**Calculated effective hole mass, formation energy, effective electron mass and mean nearest-neighbour distance of crystals that contain aluminium**

Using PBE in VASP, effective hole mass, formation energy, effective electron mass and mean nearest-neighbour distance were calculated for 14 crystals that contain aluminium, and the table gives the results.

```
crystal             hole mass (mₑ)  formation energy (eV/atom)  electron mass (mₑ)  mean nearest-neighbour distance (Å)
Al5Sb3As2 (I-4m2)             0.19                      -0.266                 0.1                                2.600
Al3InSb2AsP (Pmm2)            0.15                      -0.255                 0.1                                2.533
Al2Ga2As3P (Cm)               0.18                      -0.433                 0.1                                2.435
Al5SbAs3P3 (Cm)               0.40                      -0.363                 0.4                                2.433
AlGaInP3 (Cc)                 0.24                      -0.419                 0.1                                2.409
Al4AsP3 (P-43m)               0.31                      -0.590                 0.3                                2.401
Al6AsP5 (P3m1)                0.39                      -0.598                 0.4                                2.394
ScAlCl6 (R-3)                 0.88                      -1.733                 1.3                                2.371
Al2Ga3BP6 (Cm)                0.28                      -0.405                 0.3                                2.212
YScAlN3 (P2_1)                1.21                      -1.521                 0.9                                1.999
ScAlGa2N4 (P3m1)              0.57                      -0.944                 0.2                                1.964
AlGa2N3 (P6_3mc)              0.56                      -0.774                 0.2                                1.934
Sc2Al2BN5 (R3m)               5.80                      -1.061                 1.8                                1.844
Na2AlInSi4O12 (C2)            2.72                      -2.562                 0.4                                1.746
```

Of the crystals in the table, Al5Sb3As2 has the largest mean nearest-neighbour distance, 2.600 Å, and Na2AlInSi4O12 the smallest mean nearest-neighbour distance, 1.746 Å. A tendency is clear: where the effective hole mass is larger, the mean nearest-neighbour distance is mostly smaller. Against the trend, the mean nearest-neighbour distance of Al5SbAs3P3 (2.433 Å) is larger than that of Al2Ga3BP6 (2.212 Å), even though the effective hole mass of Al5SbAs3P3 is larger, 0.40 mₑ against 0.28 mₑ. In ScAlCl6 versus AlGa2N3 the tendency breaks down too. Although ScAlCl6 has the larger effective hole mass, at 0.88 mₑ against 0.56 mₑ, the mean nearest-neighbour distance of ScAlCl6 (2.371 Å) is larger than that of AlGa2N3 (1.934 Å). Whether every crystal here can actually be made is not shown by these calculations. Some are known only on paper.